We report here the band gap and formation energy of 10 crystals that contain oxygen, as calculated at the r2SCAN+rVV10 level in the unnamed code. The column for mean atomic mass requires no calculation, since it is fixed by the formula of each crystal.

| crystal | structure | band gap (eV) | mean atomic mass (u) | formation energy (eV/atom) |
|---|---|---|---|---|
| Ba2NbInO6 | P4/mmm | 0.38 | 57.84 | −2.9148 |
| Nb2O5 | P2/m | 2.12 | 37.97 | −2.8855 |
| ZrHf2Pb3O9 | Pmm2 | 2.60 | 80.92 | −2.7876 |
| WO3 | P4/ncc | 1.57 | 57.96 | −2.3237 |
| LaZnPO | P4/nmm | 0.87 | 62.82 | −2.1114 |
| Ir3SnO8 | Immm | 0.00 | 68.61 | −1.1655 |
| Pb3TeO6 | Cmcm | 1.41 | 84.52 | −1.1218 |
| IrRuO4 | I4_1md | 0.00 | 59.55 | −1.1194 |
| V4C3O | Cmmm | 0.00 | 31.98 | −0.9951 |
| Sb4TeSO4 | Cmmm | 0.00 | 71.07 | −0.8737 |

Crystals with a higher formation energy generally have a smaller band gap. This tendency is not without exceptions. WO3 has a higher formation energy than Ba2NbInO6 (−2.3237 eV/atom against −2.9148 eV/atom), yet its band gap is larger (1.57 eV against 0.38 eV). A similar formation energy does not imply a similar band gap: Pb3TeO6 and IrRuO4, at −1.1218 eV/atom and −1.1194 eV/atom, have band gaps of 1.41 eV and 0.00 eV respectively.